In this experiment 7 crystals that contain lithium were calculated with PBEsol in VASP, and their density and volume per atom are set out below. The mean atomic mass is fixed by the composition and is not an outcome of the calculations. Calculations such as these leave open whether all of the crystals can be produced. Some exist only on paper.

```
crystal       structure  mean atomic mass (u)  density (g/cm³)  volume per atom (Å³)
SrLi2TaNbSe7       Cmmm                 77.35             5.74                 22.39
LiZrPb2          P4/nmm                128.14             9.67                 22.01
Li2NbSbS6           R-3                 42.09             3.62                 19.32
LiVO3              C2/c                 21.18             2.29                 15.34
KLiTiN2           P-4m2                 24.38             2.69                 15.06
Li8CeO6             R-3                 19.44             3.36                  9.60
Li3CuB4C4          P2/m                 14.64             3.15                  7.72
```

No crystal in the table exceeds SrLi2TaNbSe7 in volume per atom (22.39 Å³), and none falls below Li3CuB4C4 (7.72 Å³). Sorting the table by volume per atom shows the mean atomic mass increasing for the most part. The tendency fails for SrLi2TaNbSe7 relative to LiZrPb2: the volume per atom is larger for SrLi2TaNbSe7 (22.39 Å³, as against 22.01 Å³), whereas the mean atomic mass is lower (77.35 u, as against 128.14 u). SrLi2TaNbSe7 and LiZrPb2 are close in volume per atom, at 22.39 Å³ and 22.01 Å³, yet distinctly apart in mean atomic mass, at 77.35 u and 128.14 u.